**Crystals that contain tellurium compared by densities of states near the Fermi level**

Calculations with rSCAN in VASP give the densities of states near the Fermi level of 12 crystals that contain tellurium, collected in the table below. Structural relaxation was done beforehand, with PBE. Of all the numbers in the table, only the mean atomic mass is fixed by the formula instead of calculated.

```
crystal	structure	mean atomic mass (u)	DOS within 0.2 eV of the Fermi level (states/eV per atom)
Fe2TeSe	P-6m2	79.57	0.9
In2TeS2	I4/mmm	84.27	0.8
Li2TaTe2	P-4m2	90.01	0.7
Ga2TeS2	I4/mmm	66.23	0.7
ZnCuTe2	Pmc2_1	96.03	0.6
ZnSnTe2	P4/mmm	109.82	0.5
NbMoTe2Se2	P2/m	100.33	0.4
NbSnTe2Se2	P2/m	104.13	0.4
HgSn2Te2Se	P3m1	128.70	0.4
Zn2TeSe	P-6m2	84.33	0.2
AgInTe2	R3m	119.47	0.1
Cd2TeSe	P-6m2	107.85	0.1
```

By and large, the higher the mean atomic mass, the lower the density of states near the Fermi level. ZnSnTe2 and Zn2TeSe go against this tendency. ZnSnTe2 has the higher mean atomic mass (109.82 u against 84.33 u), yet its density of states near the Fermi level is higher than that of Zn2TeSe: 0.5 states/eV per atom compared with 0.2 states/eV per atom. ZnSnTe2 and Cd2TeSe have nearly the same mean atomic mass, 109.82 u and 107.85 u, but clearly different densities of states near the Fermi level: 0.5 states/eV per atom and 0.1 states/eV per atom. Some of these crystals exist only on paper, and calculations of this kind cannot show which of them can be made.